## Results for crystals with the wurtzite structure: band gaps

We calculated the band gaps of 20 crystals with the wurtzite structure with WC, using FLEUR. The results are collected in the table. The structures used here had been relaxed beforehand with r2SCAN. The mean atomic mass in the table was taken from the formula, not calculated.

| crystal | band gap (eV) | mean atomic mass (u) |
|---|---|---|
| BeO | 7.547 | 13 |
| LiI | 4.284 | 67 |
| AlN | 4.183 | 20 |
| MgO | 3.427 | 20 |
| SiC | 2.157 | 20 |
| AlP | 1.837 | 29 |
| GaN | 1.832 | 42 |
| AlAs | 1.617 | 51 |
| ZnSe | 1.176 | 72 |
| ZnTe | 1.123 | 96 |
| AlSb | 0.945 | 74 |
| SnC | 0.872 | 65 |
| SiGe | 0.357 | 50 |
| GaAs | 0.346 | 72 |
| TaN | 0.000 | 97 |
| InN | 0.000 | 64 |
| GaSb | 0.000 | 96 |
| GeSn | 0.000 | 96 |
| CdO | 0.000 | 64 |
| InBi | 0.000 | 162 |

On the whole, the band gap tended to be smaller where the mean atomic mass was higher. Comparing ZnTe with InN gave an exception. ZnTe had a higher mean atomic mass, 96 u against 64 u, and still a band gap that was larger, 1.123 eV against 0.000 eV. Taking only the 3 crystals that contain oxygen gave a mean band gap of 3.658 eV. The other crystals averaged 1.219 eV.